The table below gives the lattice parameter a, formation energy and density of 6 crystals of space group P-42m that contain selenium, as calculated with PBE in Quantum ESPRESSO 7.5.

```
crystal,a (Å),formation energy (eV/atom),density (g/cm³)
Zr3HfSe8,6.6046,-1.08,6.2
Y4P2Se2S,6.5584,-1.27,3.6
Y4P2SeS2,6.4991,-1.32,3.4
Zn2CdHgSe4,5.9448,-0.54,5.9
MgZn2CdSe4,5.8857,-0.81,4.7
Cu2AuAsSe4,5.7674,-0.06,6.3
```

The lattice parameter a is largest for Zr3HfSe8 (6.6046 Å) and smallest for Cu2AuAsSe4 (5.7674 Å). A tendency can be seen for the formation energy to be lower where the lattice parameter a is larger. Against this tendency, Zr3HfSe8 has a larger lattice parameter a than Y4P2SeS2 (6.6046 Å against 6.4991 Å) and still a higher formation energy (-1.08 eV/atom against -1.32 eV/atom).

The densities here are likely slightly too low, since PBE usually gives volumes slightly larger than measured.